**Crystals of three elements compared by elastic constant C12, density and volume per atom**

Using MACE at the MACE-MPA-0 level, we have calculated the elastic constant C12, density and volume per atom of 13 crystals of three elements, and the table below sets them side by side.

```
crystal     structure  C12 (GPa)  density (g/cm³)  volume per atom (Å³)
NaLi7O4          R-3m         42             1.36                13.748
Y2Te2S          P-6m2         47             4.43                34.837
TbGaCd2       Heusler         51             8.27                22.775
ErAlAu   half-Heusler         55             9.09                23.810
Y2PN           P4/mmm         73             4.86                19.027
LaY2N3          P-3m1         75             6.19                16.029
La5ScO9            R3         88             6.05                16.173
ZrNbN            P3m1        101             7.43                14.765
MnMoN           I-4m2        116             8.08                11.294
CdNiO2          Fd-3m        120             7.37                11.442
Zr3CN2         I4/mmm        168             6.97                12.452
TaAl2Ni         I-4m2        182             8.26                14.755
CrMoN2         P4/mmm        264             7.64                 9.555
```

The elastic constant C12 ranges from 42 GPa for NaLi7O4 up to 264 GPa for CrMoN2. On the whole, crystals with a higher elastic constant C12 tend to have a smaller volume per atom, although the trend is not without exceptions. The tendency does not hold for Y2PN and NaLi7O4. With a higher elastic constant C12 (73 GPa against 42 GPa), Y2PN still has a larger volume per atom (19.027 Å³ against 13.748 Å³). A further exception appears when we compare TaAl2Ni with MnMoN. Although TaAl2Ni has a higher elastic constant C12 than MnMoN, 182 GPa as opposed to 116 GPa, its volume per atom is larger, at 14.755 Å³ compared with 11.294 Å³.